**Crystals of space group R-3m that contain antimony: shear modulus, elastic constant C11, lattice parameter c and Poisson's ratio**

Calculated values of shear modulus, elastic constant C11, lattice parameter c and Poisson's ratio for 7 crystals of space group R-3m that contain antimony are collected in the table. The calculations used SevenNet-0 in SevenNet.

```json
[
  {"crystal": "LiSbF4", "shear modulus (GPa)": 17, "C11 (GPa)": 93, "c (Å)": 16.9640, "Poisson's ratio": 0.326},
  {"crystal": "KSbO2", "shear modulus (GPa)": 29, "C11 (GPa)": 104, "c (Å)": 18.7683, "Poisson's ratio": 0.276},
  {"crystal": "LiSbSe2", "shear modulus (GPa)": 17, "C11 (GPa)": 67, "c (Å)": 19.8520, "Poisson's ratio": 0.307},
  {"crystal": "HgSbSe2", "shear modulus (GPa)": 10, "C11 (GPa)": 71, "c (Å)": 20.3882, "Poisson's ratio": 0.405},
  {"crystal": "NaSbSe2", "shear modulus (GPa)": 17, "C11 (GPa)": 66, "c (Å)": 21.3644, "Poisson's ratio": 0.303},
  {"crystal": "NaPd4Sb2", "shear modulus (GPa)": 13, "C11 (GPa)": 135, "c (Å)": 23.8614, "Poisson's ratio": 0.405},
  {"crystal": "Na5CuSb2", "shear modulus (GPa)": 3, "C11 (GPa)": 33, "c (Å)": 26.1088, "Poisson's ratio": 0.424}
]
```

As a rule, a higher Poisson's ratio goes with a lower shear modulus in this table. For the 3 crystals that contain sodium, the mean shear modulus comes to 11 GPa. The other crystals give a mean of 18 GPa.